My calculations with PET-OMat-S in UPET gave the Young's modulus, elastic constant C13 and volume per atom of the 11 crystals of space group P-4m2 that contain silicon shown in the table. Whether all of these crystals can be made is not something calculations of this kind can show, and some are known only on paper.

| crystal | Young's modulus (GPa) | C13 (GPa) | volume per atom (Å³) |
|---|---|---|---|
| Mn4Co2SiGe | 260 | 154.70 | 11.480 |
| TaSiC2 | 156 | 152.12 | 12.395 |
| TiSiC2 | 136 | 128.71 | 11.960 |
| Y2FeRuSi2 | 131 | 61.27 | 18.522 |
| Si14GeC | 151 | 60.00 | 19.023 |
| Si7Ge | 143 | 53.59 | 20.769 |
| Si14GeSn | 135 | 52.65 | 21.380 |
| Si7Sn | 122 | 52.53 | 22.053 |
| Si14GePb | 127 | 52.21 | 21.589 |
| Si3Ge | 139 | 51.02 | 21.128 |
| Ce2FeRuSi2 | 86 | 42.74 | 19.131 |

In general I found that a higher elastic constant C13 goes together with a higher Young's modulus, but not in every case. For Y2FeRuSi2 and Si3Ge, the relation is reversed. The elastic constant C13 of Y2FeRuSi2 is higher (61.27 GPa against 51.02 GPa), but its Young's modulus is lower (131 GPa against 139 GPa). At the top of the range for Young's modulus is Mn4Co2SiGe with 260 GPa, and at the bottom is Ce2FeRuSi2 with 86 GPa. A similar elastic constant C13 does not mean a similar Young's modulus here. Mn4Co2SiGe and TaSiC2 have elastic constants C13 of 154.70 GPa and 152.12 GPa, but Young's moduli of 260 GPa and 156 GPa.